Lattice parameter c, density and maximum zone-centre phonon frequency without LO shift of crystals of the CdI2 type from calculation

Using SIESTA with vdW-DF-cx, the lattice parameter c, density and maximum zone-centre phonon frequency without LO shift were calculated for 7 crystals of the CdI2 type, and the table below presents them side by side.

```
crystal  c (Å)  density (g/cm³)  max. phonon at Γ, no LO shift (cm⁻¹)
PtS2     4.750              8.2                                   339
NiSe2    4.936              6.6                                   274
PtSe2    5.105              9.4                                   221
PtTe2    5.273              9.9                                   167
TiS2     5.616              3.4                                   374
CoCl2    5.670              3.8                                   268
TiSe2    5.990              5.3                                   295
```

A general trend links the two properties, in that a higher maximum zone-centre phonon frequency without LO shift usually comes with a lower density. Compare PtS2 with CoCl2: PtS2 has the higher maximum zone-centre phonon frequency without LO shift, 339 cm⁻¹ against 268 cm⁻¹, while its density of 8.2 g/cm³ is higher than the 3.8 g/cm³ of CoCl2. Grouping the table in two, the 3 crystals that contain platinum reach a mean density of 9.2 g/cm³, and the other crystals one of 4.8 g/cm³.